Crystals that contain lead, with calculated density and minimum optical phonon frequency

Values of density and minimum optical phonon frequency for 14 crystals that contain lead. They were calculated in UPET 0.3.1 with PET-MAD-S 1.6.

| crystal | structure | density (g/cm³) | min. optical phonon at Γ (cm⁻¹) |
|---|---|---|---|
| GePbC14 | Imm2 | 5.8 | 131.1 |
| PbC5 | P3m1 | 7.5 | 63.9 |
| HgPb2Se3 | P-3m1 | 8.6 | 38.4 |
| CaAl4PbS8 | P422 | 3.2 | 37.1 |
| ZnPbTe2 | P-4m2 | 5.9 | 31.1 |
| PbO2 | rutile | 9.3 | 29.1 |
| SnPb2S4 | Ama2 | 5.8 | 23.3 |
| CaZr2PbS6 | Pmm2 | 4.0 | 19.3 |
| CaPb2Cl6 | I4/mmm | 4.1 | −38.9 |
| MgSn2Pb2Te5 | P4mm | 6.9 | −41.7 |
| Hg2SnPb2S5 | R3m | 7.6 | −55.7 |
| Hg2PbTeSe2 | Immm | 8.9 | −78.2 |
| Sn4PbS5 | I4/mmm | 5.6 | −99.8 |
| HfSn2Pb3S9 | Cmmm | 5.8 | −134.6 |

There is no clear link between density and minimum optical phonon frequency here. Minimum optical phonon frequency ranges from −134.6 cm⁻¹ for HfSn2Pb3S9 to 131.1 cm⁻¹ for GePbC14. In this table, an imaginary frequency is given with a minus sign. A structure with one is not stable as it stands.